On the band gap and mean nearest-neighbour distance of crystals of space group I-4m2

For 10 crystals of space group I-4m2, the band gap and mean nearest-neighbour distance were calculated with PBEsol in Quantum ESPRESSO, and the results are collected in the following table.

| crystal | band gap (eV) | mean nearest-neighbour distance (Å) |
|---|---|---|
| HfSi2GeO8 | 1.6 | 1.6991 |
| Al2BAs2P | 0.6 | 2.2550 |
| Ga2InB2As5 | 0.2 | 2.2822 |
| Si5Ge | 0.4 | 2.3610 |
| Ga3SbAs2 | 0.0 | 2.4988 |
| CdHg2S3 | 0.0 | 2.5375 |
| Hg5SeS4 | 0.0 | 2.5610 |
| GaIn2Sb2P | 0.0 | 2.6193 |
| MgHg4Se5 | 0.0 | 2.6324 |
| Ti2Al3Ru | 0.0 | 2.6637 |

Among the crystals listed, Ti2Al3Ru has the largest mean nearest-neighbour distance, at 2.6637 Å, whereas the smallest mean nearest-neighbour distance, 1.6991 Å, belongs to HfSi2GeO8. In general, a larger band gap is accompanied by a smaller mean nearest-neighbour distance, although the relation is not strict. Comparison of Si5Ge with Ga2InB2As5 shows a departure from this pattern. The band gap of Si5Ge is larger (0.4 eV compared with 0.2 eV), whereas its mean nearest-neighbour distance is larger (2.3610 Å compared with 2.2822 Å).